Below are 21 films with (010) faces. Their work function and density of states near the Fermi level come from r2SCAN calculations carried out in VASP 6.6.1. All structures were taken after a relaxation with PBEsol.

```
crystal         crystal structure                     film  work function (eV)  DOS within 0.2 eV of the Fermi level (states/eV per atom)
HfWO4(010)                   Cmmm                   10.4 Å                3.28                                                       0.65
WMoO5(010)                   Amm2                    5.6 Å                3.57                                                       0.26
ZrTiMo2C4(010)               C2/m                    7.7 Å                3.71                                                       0.50
TiB(010)                     Pnma                    9.1 Å                3.90                                                       0.56
TiSiGe(010)                P2_1/c                    9.8 Å                4.02                                                       0.55
InAgBi(010)                  Imm2                   10.6 Å                4.20                                                       0.53
TiNi(010)                       –  10 Å, Ni at the surface                4.35                                                       0.89
NiCu5(010)                   C2/m                    7.5 Å                4.36                                                       0.44
NbSb2(010)                   C2/m                    5.4 Å                4.44                                                       0.63
NbW2MoSi8(010)               Cmmm                    4.0 Å                4.51                                                       0.98
Ni3Te2(010)                P2_1/m                    7.5 Å                4.74                                                       0.92
PdPtSi2(010)               Pmc2_1                   12.0 Å                4.76                                                       0.46
NiIrGe2(010)               P2_1/m                    3.6 Å                4.79                                                       0.61
PtIrSi2(010)               P2_1/m                    3.6 Å                4.81                                                       0.47
NiPdSi2(010)               P2_1/m                   10.2 Å                4.83                                                       0.35
WMo(010)                     Cmme                    6.7 Å                4.85                                                       0.75
CoNiSi2(010)               Pmn2_1                    5.2 Å                5.03                                                       0.91
NiPt5Si3(010)                Amm2                   11.3 Å                5.16                                                       0.25
MoSi2C3(010)                 Imm2                   14.4 Å                5.23                                                       0.34
TcO2(010)                  P2_1/c                    4.8 Å                5.42                                                       0.46
WMoO4(010)                   Cmmm                    3.5 Å                5.64                                                       0.77
```

WMoO4(010) has the largest work function in the table, 5.64 eV, and HfWO4(010) the smallest, 3.28 eV. The work function does not follow the density of states near the Fermi level in any clear way here. Of the crystals listed, 4 contain titanium. Their mean work function is 3.99 eV, compared with 4.68 eV for the others.